Listed here are 11 crystals that contain aluminium together with their minimum direct gap and effective hole mass, which were obtained from LAK calculations in VASP 6.6.1. Structural relaxation had been carried out separately with r2SCAN, prior to the calculations reported here. The column of mean atomic masses is derived from the formulas rather than computed.

```
crystal            minimum direct gap (eV)  hole mass (mₑ)  mean atomic mass (u)
GaAlN2 (Cm)                           3.91             0.7                  31.2
LaYAl2O6 (R3)                         4.91             2.0                  37.8
LaYAl2O6 (P2_1/c)                     4.16             1.6                  37.8
AlInO3 (Imma)                         2.84             1.6                  38.0
GaAlP2 (Cm)                           2.46             0.4                  39.7
AlGa3InP5 (R3m)                       2.03             0.4                  50.6
AlGaSb4N6 (Cm)                        1.57             1.8                  55.6
AlGa3TlP5 (R3m)                       1.40             0.3                  59.5
GaAlAs2 (Cm)                          1.82             0.3                  61.6
Al4Sb3As (Amm2)                       1.10             0.2                  68.5
GaAlSb2 (Cm)                          0.92             0.2                  85.1
```

In GaAlN2 0.7 mₑ, GaAlP2 0.4 mₑ, GaAlAs2 0.3 mₑ, GaAlSb2 0.2 mₑ, only one element changes, moving down its group, and the effective hole mass goes down with each step. In most cases, a larger effective hole mass goes together with a larger minimum direct gap.

Compared with GaAlN2, AlGaSb4N6 has a larger effective hole mass (1.8 mₑ vs. 0.7 mₑ) and still a smaller minimum direct gap (1.57 eV vs. 3.91 eV), contrary to the trend. On average, crystals that contain oxygen (3 of them) show an effective hole mass of 1.7 mₑ, and the others one of 0.5 mₑ.